Calculated surface energy and band gap of films that contain aluminium

For 10 films that contain aluminium, the surface energy and band gap were calculated with PBEsol, using the unnamed code. The table collects the results.

```
crystal         crystal structure    film  surface energy (J/m²)  band gap (eV)
Al3GaO6(11-20)                R-3   4.9 Å                   1.54            3.4
AlP(110)              zinc blende   3.9 Å                   0.81            2.2
Al5GaN6(10-10)               P31m   4.7 Å                   2.48            2.0
GaAlSb2(110)                I-42d   4.3 Å                   0.51            1.2
Al2In2S5O(100)                 C2   4.5 Å                   0.53            0.7
AlGa2Sb3(110)              C222_1   5.8 Å                   0.70            0.4
AlGaSbP(11-20)                R3m   6.3 Å                   0.64            0.0
Al2RhOs(110)              Heusler  12.7 Å                   2.61            0.0
AlCoAgPt(110)               F-43m   4.3 Å                   1.46            0.0
ThAl2(11-20)               P6/mmm   8.8 Å                   1.59            0.0
```

Sorting by band gap leaves the surface energy without a recognisable pattern. Of all entries, Al2RhOs(110) shows the highest surface energy and GaAlSb2(110) the lowest surface energy.